The table lists the density and band gap of 11 crystals of three elements, calculated with LDA in CP2K. We obtain the mean atomic mass from the formula, not from the calculations.

| crystal | structure | density (g/cm³) | mean atomic mass (u) | band gap (eV) |
|---|---|---|---|---|
| Sc2GeTe4 | R-3m | 5.582 | 96.1 | 0.0 |
| Al4SbAs3 | Pm-3m | 4.952 | 56.8 | 0.0 |
| GaInTe2 | P4/mmm | 6.853 | 109.9 | 0.0 |
| Si4GeC3 | P6_3mc | 3.671 | 27.6 | 0.0 |
| Ge2SnAs | Pmm2 | 6.895 | 84.7 | 0.0 |
| Ge6SnC | P3m1 | 5.854 | 70.8 | 0.0 |
| GeSn3Te8 | P2/m | 6.912 | 120.8 | 0.0 |
| GaInN2 | R3m | 6.675 | 53.1 | 0.3 |
| Hg3Pb2S5 | I-4m2 | 7.035 | 117.6 | 0.5 |
| Zn3HgS4 | P-4m2 | 5.428 | 65.6 | 1.1 |
| Na8Se3O | Pm-3m | 2.813 | 36.4 | 1.6 |

Of all entries, Hg3Pb2S5 reaches the highest density (7.035 g/cm³), while Na8Se3O stays at the lowest (2.813 g/cm³). Crystals with a higher density mostly have a higher mean atomic mass as well. Compare GaInN2 with Sc2GeTe4: GaInN2 has the higher density (6.675 g/cm³ versus 5.582 g/cm³) but the lower mean atomic mass (53.1 u versus 96.1 u). Although the atoms of Sc2GeTe4 are heavier, Sc2GeTe4 is the less dense crystal because they take up more room: 28.596 Å³ per atom against 13.219 Å³ for GaInN2. Density is mean atomic mass divided by volume per atom, so the larger volume outweighs the extra mass.